## Calculated defect formation energy and maximum shift of a host atom of point defects in crystals that contain lithium

Using SevenNet 0.13.0 at the SevenNet-0 level, the defect formation energy and maximum shift of a host atom were computed for 10 point defects in crystals that contain lithium, and the table below reports them.

| crystal | crystal structure | defect | defect formation energy (eV) | max. shift of a host atom (Å) |
|---|---|---|---|---|
| SrLi2HfGe2 | P-62m | Sr vacancy, cell of 35 atoms | 1.59 | 0.2 |
| Li2Fe2AsP | P4mm | Fe-on-As antisite, cell of 24 atoms | 3.06 | 0.1 |
| LiZn2Ru | Heusler | Ru-on-Li antisite, cell of 32 atoms | 0.71 | 0.0 |
| Li3Ga2Ag3 | P-6m2 | Ga vacancy (site 1 of 2), cell of 23 atoms | 0.76 | 0.1 |
| Li16Nb2N8O | R-3 | F interstitial, cell of 28 atoms | −2.62 | 0.2 |
| Li4TiO4 | Cmcm | O vacancy (site 2 of 2), cell of 35 atoms | 6.36 | 0.3 |
| LiMnAs | P4/nmm | Li-on-As antisite, cell of 24 atoms | 2.47 | 0.1 |
| RbLiSe | P4/nmm | H interstitial, cell of 25 atoms | 1.75 | 0.1 |
| LiF | I4/mmm | Li vacancy, −1.6% biaxial strain in the (001) plane, cell of 31 atoms | −0.15 | 0.1 |
| Li2CdPd | Heusler | Pd vacancy, cell of 31 atoms | 1.07 | 0.1 |

The defect formation energy gives little indication of the maximum shift of a host atom here, since the two do not follow each other in any clear way. Among all entries, the O vacancy in Li4TiO4 shows the highest defect formation energy and the F interstitial in Li16Nb2N8O the lowest defect formation energy, with values of 6.36 eV and −2.62 eV respectively. The defects are neutral, and their energies refer to atoms exchanged with the pure elements.